Computed change in volume per atom and distance to the site's neighbours for chlorine-doped crystals

For 10 chlorine-doped crystals, the table gives the change in volume per atom and distance to the site's neighbours obtained from r2SCAN calculations in the unnamed code.

```
crystal,crystal structure,defect,change in volume (%),mean distance to neighbours (Å)
CoPtO2,R-3m,"Cl-doped, cell of 28 atoms",3.99,2.10
SrCaRu2O6,Amm2,"Cl-doped, cell of 30 atoms",4.47,2.25
V5S4,I4/m,"Cl-doped, cell of 27 atoms",0.29,2.46
Zr3O,P6_322,"Cl-doped, cell of 24 atoms",3.29,2.47
AlP,zinc blende,"Cl-doped, cell of 54 atoms",0.20,2.65
Na2BiSbO4,C2,"Cl-doped, cell of 32 atoms",5.74,2.70
GaAs,zinc blende,"Cl-doped, cell of 54 atoms",1.83,2.71
PdTe,NiAs type,"Cl-doped, cell of 48 atoms",-0.42,2.86
LiInSe2,I4_1/amd,"Cl-doped, cell of 32 atoms",-0.59,2.86
LaBr3,P6_3/m,"Cl-doped, cell of 24 atoms",-0.81,3.43
```

- Among these crystals, Cl-doped Na2BiSbO4 has the largest change in volume per atom, at 5.74 %, while Cl-doped LaBr3 has the smallest, at -0.81 %.
- In general, a larger change in volume per atom goes with a smaller distance to the site's neighbours in this table.
- With a change in volume per atom of 5.74 %, Cl-doped Na2BiSbO4 exceeds Cl-doped V5S4 (0.29 %) in this respect, yet the distance to the site's neighbours of Cl-doped Na2BiSbO4, 2.70 Å, is larger than that of Cl-doped V5S4, 2.46 Å.
- Likewise, Cl-doped GaAs has a larger change in volume per atom than Cl-doped AlP (1.83 % and 0.20 %, respectively), but the distance to the site's neighbours of Cl-doped GaAs is larger, at 2.71 Å against 2.65 Å.
- The 4 crystals that contain oxygen have a mean change in volume per atom of 4.37 %, the others one of 0.08 %.